The table lists elastic constant C33 and maximum zone-centre phonon frequency without LO shift for 17 crystals that contain lithium, all calculated with SevenNet-0 in SevenNet.

| crystal | structure | C33 (GPa) | max. phonon at Γ, no LO shift (cm⁻¹) |
|---|---|---|---|
| LiTaSe2 | P6_3/mmc | 94 | 225 |
| LiTaTe2 | P6_3/mmc | 74 | 226 |
| CaLi4CdSn2 | R-3m | 53 | 313 |
| Li5Al4 | P-3m1 | 77 | 321 |
| LiGaSe2 | R3m | 45 | 350 |
| LiNi6P4 | P-6m2 | 199 | 367 |
| LiScF4 | R-3m | 73 | 470 |
| LiTl2FeF6 | P-3m1 | 71 | 539 |
| Li3LaSeC | P3m1 | 108 | 575 |
| Li16Sb2N8O | R-3 | 110 | 684 |
| Li2NbAsO6 | R3 | 94 | 706 |
| Sr2LiRuO6 | I4/m | 124 | 713 |
| LiZr2BiO6 | R3 | 138 | 728 |
| Li2NbVO6 | R3 | 167 | 809 |
| Li2TaNbO6 | R-3 | 235 | 859 |
| LiTaO3 | R-3c | 233 | 870 |
| LiTaNbAgO6 | R3 | 180 | 876 |

The highest maximum zone-centre phonon frequency without LO shift was found for LiTaNbAgO6, at 876 cm⁻¹. The lowest maximum zone-centre phonon frequency without LO shift was that of LiTaSe2, at 225 cm⁻¹. A tendency showed between maximum zone-centre phonon frequency without LO shift and elastic constant C33: the two mostly rose together.

Li2NbAsO6 and LiNi6P4 did not fit the tendency. Li2NbAsO6 had the higher maximum zone-centre phonon frequency without LO shift, 706 cm⁻¹ against 367 cm⁻¹, and still the lower elastic constant C33, 94 GPa against 199 GPa. Crystals that contain oxygen, 8 in all, averaged 781 cm⁻¹ in maximum zone-centre phonon frequency without LO shift, against 376 cm⁻¹ for the remaining ones.